### Calculated surface energy and mean nearest-neighbour distance of films that contain nitrogen

We consider here 9 films that contain nitrogen, whose surface energy and mean nearest-neighbour distance were computed with PET-MAD-S 1.6 in UPET 0.3.1 and are listed in the table that follows.

| crystal | crystal structure | film | surface energy (J/m²) | mean nearest-neighbour distance (Å) |
|---|---|---|---|---|
| WN(11-20) | wurtzite | 8.7 Å | 1.476 | 1.9678 |
| CsReN2F2(001) | C2/c | 6.1 Å | 0.149 | 1.9968 |
| Au4N3F3(100) | C2 | 17.9 Å | 0.244 | 2.0029 |
| Ti4CN(100) | Cmmm | 10.6 Å | 2.687 | 2.0677 |
| TiNbCN(11-20) | R3m | 9.2 Å | 3.127 | 2.0806 |
| TiW2CN2(11-20) | P-6m2 | 7.2 Å | 3.371 | 2.0858 |
| HfN(001) | rock salt | 15.9 Å | 1.432 | 2.2204 |
| LuN(001) | rock salt | 7.1 Å | 1.539 | 2.3077 |
| YInN2(001) | I4_1/amd | 7.0 Å | 1.138 | 2.3097 |

No evident connection between the mean nearest-neighbour distance and the surface energy emerges from these values. Averaged over the 3 crystals that contain titanium, the surface energy is 3.062 J/m², compared with 0.996 J/m² for the others.